**On the band gap, volume per atom and density of crystals that contain oxygen**

LAK calculations in VASP give the band gap, volume per atom and density shown below for 8 crystals that contain oxygen.

```
crystal,structure,band gap (eV),volume per atom (Å³),density (g/cm³)
Sr2GaBiO6,Fm-3m,0.000,13.427,6.801
SrPbO3,I4/mcm,0.471,15.262,7.460
ZnO,wurtzite,1.396,12.333,5.479
SrBi2O6,P-31m,1.580,16.357,6.785
ZrSnO3,cubic perovskite,2.314,14.708,5.824
NaNO3,R-3c,3.653,11.640,2.425
SiGeO4,Cmmm,4.241,8.619,5.289
La2CdSiO6,R-3,4.400,12.722,6.713
```

Where the density is higher, the volume per atom is usually larger too. This does not hold for Sr2GaBiO6 and SrBi2O6. Although Sr2GaBiO6 has the higher density (6.801 g/cm³ against 6.785 g/cm³), its volume per atom of 13.427 Å³ is smaller than the 16.357 Å³ of SrBi2O6.

In g/cm³, the density equals 1.6605 times the mean atomic mass in u over the volume per atom in Å³. With almost equal densities of 6.785 g/cm³ and 6.713 g/cm³, SrBi2O6 and La2CdSiO6 still differ clearly in volume per atom: 16.357 Å³ against 12.722 Å³. Values of volume per atom run from 8.619 Å³ (SiGeO4) up to 16.357 Å³ (SrBi2O6).